The following table gives 10 crystals that contain nitrogen together with their volume per atom and density, as obtained from PBE calculations run in VASP. The mean atomic mass was not obtained from the calculations but simply worked out from each formula.

| crystal | volume per atom (Å³) | density (g/cm³) | mean atomic mass (u) |
|---|---|---|---|
| HfB3N (Pm-3m) | 9.4 | 7.91 | 44.99 |
| TaW2N4 (Cmmm) | 11.0 | 13.00 | 86.38 |
| Si4N (I-43m) | 15.2 | 2.76 | 25.27 |
| Ta2AlN3 (P6/mmm) | 12.2 | 9.75 | 71.82 |
| ScAl3N3 (P1) | 13.0 | 3.06 | 23.99 |
| Ta2AlC2N (Pmmm) | 11.9 | 9.95 | 71.15 |
| HfNb2CN2 (Cmmm) | 12.7 | 8.83 | 67.39 |
| LiSi2N2 (I4/mmm) | 10.0 | 3.03 | 18.22 |
| AlIn3Sb2N2 (P4mm) | 22.0 | 6.06 | 80.37 |
| Ga5N (F-43m) | 23.6 | 4.24 | 60.44 |

Of all the crystals in the table, TaW2N4 has the highest density, at 13.00 g/cm³, and Si4N the lowest density, at 2.76 g/cm³. Crystals with a higher density tend to have a higher mean atomic mass as well, although the trend is not strict. Ta2AlC2N and AlIn3Sb2N2 are an example that does not fit. Although the density of Ta2AlC2N is higher (9.95 g/cm³, versus 6.06 g/cm³ for AlIn3Sb2N2), its mean atomic mass is lower (71.15 u, versus 80.37 u). Although the atoms of AlIn3Sb2N2 are heavier than those of Ta2AlC2N, AlIn3Sb2N2 is the less dense crystal. This is because each atom occupies more space, 22.0 Å³ compared with 11.9 Å³. Density depends only on mass and volume per atom, so the larger volume more than makes up for the heavier atoms. It helps to split the table in two. Of the crystals, 3 contain tantalum, and their mean density is 10.90 g/cm³, whereas the other crystals have a mean of 5.13 g/cm³.